Each row of the table is one of 10 films that contain aluminium. The columns give electron affinity, band gap and ionisation energy, calculated with RPBE and the program SIESTA. All crystal structures had been optimized with PBEsol before the calculations.

```
crystal	crystal structure	film	electron affinity (eV)	band gap (eV)	ionisation energy (eV)
Y2AlInN4(11-20)	P3m1	9.0 Å	2.09	1.2	3.328
Li2AlAuAs2(11-20)	R3m	4.3 Å	2.54	1.9	4.408
Sc2AlN3(010)	C2/c	9.3 Å	2.86	0.8	3.697
AlIn3P4(11-20)	P3m1	4.1 Å	3.29	2.1	5.431
AlInSbP(11-20)	R3m	4.2 Å	3.33	1.8	5.118
Al2GaN3(100)	Cmc2_1	4.7 Å	3.34	1.9	5.289
Al2O3(10-11)	R-3c	7.9 Å	3.37	3.8	7.174
AlGa3In2As6(10-10)	P31m	12.3 Å	3.49	1.3	4.763
AlInO3(010)	Cc	12.1 Å	4.14	2.2	6.371
AlIn2Cu3O6(100)	C2/m	15.2 Å	4.23	0.5	4.719
```

- The band gap and the ionisation energy go roughly hand in hand here. A larger band gap generally comes with a higher ionisation energy.
- Y2AlInN4(11-20) and AlIn2Cu3O6(100) run against this tendency. Although Y2AlInN4(11-20) has the larger band gap (1.2 eV, compared with 0.5 eV for AlIn2Cu3O6(100)), its ionisation energy of 3.328 eV is lower than the 4.719 eV of AlIn2Cu3O6(100).
- Of all the crystals, Al2O3(10-11) has the largest band gap, with 3.8 eV. At the other end stands AlIn2Cu3O6(100), with 0.5 eV.